Crystals that contain germanium: band gap and effective electron mass

For this report I calculated the band gap and effective electron mass of 6 crystals that contain germanium, using GFN1-xTB in tblite, and the results are gathered in the table below. All structures had first been relaxed with PBEsol, and these relaxed structures were then used for the calculations.

```
crystal,band gap (eV),electron mass (mₑ)
Si7Ge (R3m),0.31,0.307
Si9Ge (R3m),0.35,0.329
Si13Ge (R3m),0.37,0.346
Si6GeC7 (R3m),2.24,0.520
Si4GeC5 (P3m1),2.45,0.827
Si5GeN8 (Pm),4.93,0.697
```

The data suggest that the effective electron mass tends to increase with the band gap, even if not every crystal follows this. Si5GeN8 goes against this. Its band gap is larger than that of Si4GeC5 (4.93 eV against 2.45 eV), yet its effective electron mass is smaller (0.697 mₑ against 0.827 mₑ).